Below are 15 crystals that contain nitrogen with their density and volume per atom. The values come from calculations with PBE, run in the unnamed code. The mean atomic mass comes from the formula, not from the calculations.

\begin{tabular}{lrrr}
\hline
crystal & density (g/cm³) & mean atomic mass (u) & volume per atom (Å³) \\
\hline
Zn3SnN2 (Immm) & 5.64 & 57.1 & 16.82 \\
HfN (R-3m) & 13.86 & 96.2 & 11.53 \\
Hf2TaN3 (P6/mmm) & 12.37 & 96.7 & 12.97 \\
GeSn2N2 (P-3m1) & 6.30 & 67.6 & 17.82 \\
Zn2Sn5N (P-4m2) & 6.57 & 92.3 & 23.32 \\
Ga3SbN2 (P6/mmm) & 3.58 & 59.8 & 27.72 \\
GaN (P6/mmm) & 5.70 & 41.9 & 12.20 \\
BSi2N (P-3m1) & 2.35 & 20.2 & 14.32 \\
Mg3ZrN (Pm-3m) & 3.37 & 35.6 & 17.58 \\
YAl3N4 (Cm) & 3.77 & 28.2 & 12.45 \\
Al2BN3 (P4/mmm) & 2.55 & 17.8 & 11.60 \\
Hf2TaN2 (P-3m1) & 11.19 & 113.2 & 16.80 \\
Os3N (P6\_3/mmc) & 18.10 & 146.2 & 13.41 \\
Li3Si2N (Cmmm) & 1.55 & 15.2 & 16.21 \\
ZrTi3N4 (Pm-3m) & 5.84 & 36.4 & 10.33 \\
\hline
\end{tabular}

The largest value of the volume per atom is 27.72 Å³, for Ga3SbN2. The smallest is 10.33 Å³, for ZrTi3N4. In this table, the mean atomic mass does not follow the volume per atom in any clear way. With PBE, volumes usually come out slightly too large. Densities come out slightly too low.